## Table of effective hole mass, band gap and effective electron mass for crystals of space group Pc

This table contains effective hole mass, band gap and effective electron mass of 7 crystals of space group Pc, computed at the PBEsol level with VASP.

| crystal | hole mass (mₑ) | band gap (eV) | electron mass (mₑ) |
|---|---|---|---|
| Na2AlGaO4 | 3.040 | 3.26 | 0.388 |
| Li2AlGaSe4 | 0.479 | 2.33 | 0.268 |
| TaSbO4 | 0.838 | 2.07 | 1.390 |
| AlGaAsP | 0.249 | 1.13 | 0.114 |
| Zn2SiGeAs4 | 0.125 | 0.56 | 0.251 |
| AlGaAg2Te4 | 0.152 | 0.55 | 0.068 |
| AlGaInAs3 | 0.088 | 0.46 | 0.034 |

The band gap is largest for Na2AlGaO4 and smallest for AlGaInAs3, with values of 3.26 eV and 0.46 eV respectively. Crystals with a larger band gap mostly have a larger effective hole mass as well. Not all crystals follow this pattern. For Li2AlGaSe4, the band gap is 2.33 eV and thus larger than the 2.07 eV of TaSbO4, while the effective hole mass of Li2AlGaSe4 (0.479 mₑ) is smaller than that of TaSbO4 (0.838 mₑ). A mean band gap of 0.72 eV is found for the 3 crystals that contain arsenic. For the others, the mean is 2.05 eV.